This table holds calculated values for 10 crystals that contain indium. It gives their mean nearest-neighbour distance, elastic constant C33, formation energy and density. PBEsol in VASP was used.

| crystal | mean nearest-neighbour distance (Å) | C33 (GPa) | formation energy (eV/atom) | density (g/cm³) |
|---|---|---|---|---|
| In2Ir (I4/mcm) | 2.78 | 192.2 | -0.1601 | 11.88 |
| Lu2ScInN4 (I-4m2) | 2.29 | 344.8 | -1.4210 | 9.35 |
| Cr2In (I4/mmm) | 2.51 | 221.8 | 0.2656 | 8.59 |
| InAuTe2 (I-42d) | 2.74 | 62.9 | -0.1736 | 7.22 |
| Y3InN4 (P4/mmm) | 2.37 | 322.6 | -1.3695 | 6.52 |
| YAlInN3 (P3m1) | 2.23 | 381.3 | -0.8794 | 6.43 |
| Y2ScInN4 (R3m) | 2.33 | 341.5 | -1.3973 | 6.25 |
| InAlN2 (P-4m2) | 1.98 | 222.5 | -0.7049 | 5.52 |
| Sc4InN5 (I4/mmm) | 2.22 | 366.8 | -1.6175 | 5.27 |
| Al2Ga2InAs5 (R3m) | 2.47 | 134.2 | -0.3192 | 4.75 |

Crystals with a higher elastic constant C33 mostly have a lower formation energy. Compare Cr2In and InAuTe2. Cr2In has a higher elastic constant C33, 221.8 GPa against 62.9 GPa. Yet its formation energy is higher, 0.2656 eV/atom against -0.1736 eV/atom. Mean elastic constant C33 of the 6 crystals that contain nitrogen: 329.9 GPa. Mean elastic constant C33 of the others: 152.8 GPa.